# Young's modulus and volume per atom for crystals that contain zinc

For 9 crystals that contain zinc, the Young's modulus and volume per atom were calculated with PET-OMat-S in UPET. The values are given below.

\begin{tabular}{lrr}
\hline
crystal & Young's modulus (GPa) & volume per atom (Å³) \\
\hline
La2Zn3Ni3PdGe3 (P3m1) & 104.6 & 17.3 \\
TiZn (CsCl type) & 132.0 & 15.6 \\
MgZnSe2 (P3m1) & 51.8 & 25.3 \\
Mg3Zn3N4 (P2/m) & 110.9 & 12.4 \\
ZnTl2Br4 (P2\_1) & 8.8 & 36.6 \\
Mg3Zn2CdTe6 (P31m) & 39.1 & 33.1 \\
Ca2ZnBi2 (Ibam) & 37.0 & 30.7 \\
ZnPb2Te2Se (I4/mmm) & 36.1 & 31.9 \\
MgZn3CdSe5 (R3m) & 55.6 & 25.5 \\
\hline
\end{tabular}

The Young's modulus and the volume per atom tend to move in opposite directions. TiZn and Mg3Zn3N4 run against this. TiZn has the higher Young's modulus (132.0 GPa against 110.9 GPa), but its volume per atom, 15.6 Å³, is larger than the 12.4 Å³ of Mg3Zn3N4. Of all entries, the volume per atom is largest for ZnTl2Br4, at 36.6 Å³, and smallest for Mg3Zn3N4, at 12.4 Å³.